# Crystals of space group R-3m: calculated elastic constant C13, elastic constant C44, elastic constant C12 and refractive index

The following table reports calculated values of the elastic constant C13, elastic constant C44, elastic constant C12 and refractive index for 14 crystals of space group R-3m, obtained at the PBEsol level in VASP 6.6.1.

```
crystal     C13 (GPa)  C44 (GPa)  C12 (GPa)  long-wavelength refractive index
Cs2O              2.2       1.04          7                             2.160
RbN3             14.4       2.49          9                             1.496
RbICl2            7.9       7.03         11                             1.866
Na4TlBrCl4       18.8      17.39         14                             1.750
Li4BrN           16.6      26.94         28                             2.109
AlCuSe2          39.3       3.46         29                             2.814
Mg2TeSe          33.2      38.72         32                             2.818
Na3AgO2          29.5       1.42         34                             1.912
ScAuS2           65.2       5.98         35                             2.911
Li7AgO4          35.0       5.53         50                             1.909
LaCuO2           79.6      10.66         71                             2.219
AlCuO2           94.5      37.93         77                             2.378
MgGeO2           97.4      54.96         79                             2.559
YGaN2           100.0      61.72        146                             3.009
```

Taken together, the entries show the refractive index growing with the elastic constant C13 in most cases, so that a higher elastic constant C13 mostly goes with a higher refractive index. One departure from the trend concerns Na4TlBrCl4 and Cs2O. Although the elastic constant C13 of Na4TlBrCl4 is higher, at 18.8 GPa compared with 2.2 GPa, its refractive index is lower, 1.750 against 2.160.